**Computed mean nearest-neighbour distance, band gap and density, crystals that contain bismuth**

For 10 crystals that contain bismuth, the table gives the mean nearest-neighbour distance, band gap and density as calculated with optB88-vdW in CP2K. Unlike the other values, the mean atomic mass follows directly from the formula.

| crystal | mean nearest-neighbour distance (Å) | band gap (eV) | mean atomic mass (u) | density (g/cm³) |
|---|---|---|---|---|
| ScBi (rock salt) | 3.02 | 0.000 | 127 | 7.63 |
| Bi4Te5Se (R-3m) | 3.14 | 0.283 | 155 | 7.23 |
| Ba2Bi2Te5 (P-3m1) | 3.30 | 0.000 | 148 | 6.05 |
| B6Bi (R-3m) | 1.83 | 0.983 | 39 | 5.93 |
| CsBiS2 (R-3m) | 3.05 | 1.198 | 102 | 5.39 |
| SnBiSbS4 (I-4m2) | 2.80 | 0.000 | 83 | 5.13 |
| RbBiS2 (R-3m) | 3.01 | 1.336 | 90 | 5.03 |
| KBiS2 (R-3m) | 2.97 | 1.433 | 78 | 4.65 |
| Cs4Bi3Cl3 (Cm) | 3.23 | 0.000 | 126 | 4.42 |
| KCaBi (P4/nmm) | 3.36 | 1.020 | 96 | 3.91 |

- Crystals with a higher mean atomic mass mostly have a larger mean nearest-neighbour distance as well.
- The tendency does not hold for ScBi and KCaBi. With 127 u against 96 u, ScBi has the higher mean atomic mass, yet its mean nearest-neighbour distance (3.02 Å) is smaller than that of KCaBi (3.36 Å).
- The series KBiS2 2.97 Å, RbBiS2 3.01 Å, CsBiS2 3.05 Å replaces one element by the next one down its group, and the mean nearest-neighbour distance grows each time.